The following table holds calculated elastic constant C11, shear modulus and band gap for 8 crystals that contain yttrium. The calculations used PBE and were run in Quantum ESPRESSO 7.5.

| crystal | structure | C11 (GPa) | shear modulus (GPa) | band gap (eV) |
|---|---|---|---|---|
| Y4PSe3 | Pm-3m | 198 | 44 | 0.00 |
| YPdBi | half-Heusler | 124 | 37 | 0.00 |
| YP | rock salt | 200 | 59 | 0.00 |
| YSc2AlN4 | P4/mmm | 355 | 134 | 0.23 |
| Y2ZnSe4 | spinel | 80 | 23 | 0.25 |
| YAlN2 | P4/mmm | 356 | 132 | 0.33 |
| YInN2 | P4/nmm | 277 | 98 | 0.74 |
| Y2MgSe4 | spinel | 70 | 19 | 1.32 |

No tendency connects the shear modulus with the band gap among these crystals.